Calculated mean nearest-neighbour distance and surface energy of films that contain aluminium

For 15 films that contain aluminium, the mean nearest-neighbour distance and surface energy were calculated with EAM, using LAMMPS. The table collects the results.

| crystal | crystal structure | film | mean nearest-neighbour distance (Å) | surface energy (J/m²) |
|---|---|---|---|---|
| AlCo(110) | CsCl type | 10.1 Å | 2.4021 | 2.84 |
| AlNi(110) | CsCl type | 10.0 Å | 2.4374 | 1.89 |
| AlCu(100) | C2/m | 11.0 Å | 2.4817 | 1.61 |
| AlNiCu2(11-20) | P3m1 | 5.3 Å | 2.5058 | 1.58 |
| Al2Cu3(001) | C2/m | 8.5 Å | 2.5095 | 1.56 |
| Al3Ni(010) | C2/m | 5.6 Å | 2.5656 | 1.38 |
| TiAl(100) | P4/nmm | 9.8 Å | 2.7564 | 1.37 |
| Al2NiAg(11-20) | R3m | 4.3 Å | 2.6208 | 1.27 |
| Al2Cu(101) | I4/mcm | 7.5 Å | 2.5002 | 1.22 |
| AlAg(11-20) | R-3m | 5.8 Å | 2.7590 | 1.12 |
| Al4Ag(100) | C2/m | 8.2 Å | 2.7371 | 1.10 |
| Al3Cu2(11-20) | P-3m1 | 8.2 Å | 2.4358 | 1.10 |
| Al4Ni(10-11) | R-3m | 9.8 Å | 2.6414 | 1.09 |
| AlAg4(10-11) | R-3m | 7.5 Å | 2.7862 | 1.08 |
| TiAl2(100) | Cmmm | 11.8 Å | 2.8098 | 1.05 |

The mean nearest-neighbour distance ranges from 2.4021 Å for AlCo(110) to 2.8098 Å for TiAl2(100). In general, the surface energy is lower where the mean nearest-neighbour distance is larger, though not in every case. Compare Al3Ni(010) with Al3Cu2(11-20): a larger mean nearest-neighbour distance for Al3Ni(010) (2.5656 Å against 2.4358 Å) comes with a higher surface energy (1.38 J/m² against 1.10 J/m²).